The table lists change in volume per atom and distance to the site's neighbours for 9 point defects in crystals that contain sulfur, calculated with PET-OMat-S+D3(BJ) in UPET.

```
crystal      crystal structure                      defect  change in volume (%)  mean distance to neighbours (Å)
W4TeSe4S3                 P3m1  As-doped, cell of 36 atoms                -0.153                            2.563
Sn2Se3S                  P-3m1                    5.56% Cl                -0.540                            2.802
Ga4Te2SeS                 P3m1  Zn-doped, cell of 32 atoms                -0.954                            2.436
GaInSeS                  P-6m2   N-doped, cell of 32 atoms                -2.725                            1.967
MoTeS                       Cm   V-doped, cell of 27 atoms                -0.737                            2.611
SnS2                     Fd-3m  Ir-doped, cell of 24 atoms                -0.922                            2.381
W5Te4Se2S4                  Cm                      20% Sb                 6.800                            2.778
PtSnS4                    P3m1                     6.25% N                -3.300                            2.149
AlGaIn2Se3S               P3m1  Ge-doped, cell of 32 atoms                 1.378                            2.606
```

W5Te4Se2S4 with 20% Sb has the largest change in volume per atom in the table, 6.800 %, and PtSnS4 with 6.25% N the smallest, -3.300 %. Where the distance to the site's neighbours is larger, the change in volume per atom is usually larger too. An exception: Sn2Se3S with 5.56% Cl has a larger distance to the site's neighbours than Ge-doped AlGaIn2Se3S (2.802 Å against 2.606 Å), while its change in volume per atom is smaller (-0.540 % against 1.378 %). Sn2Se3S with 5.56% Cl and W5Te4Se2S4 with 20% Sb match in distance to the site's neighbours (2.802 Å against 2.778 Å) but not in change in volume per atom (-0.540 % against 6.800 %).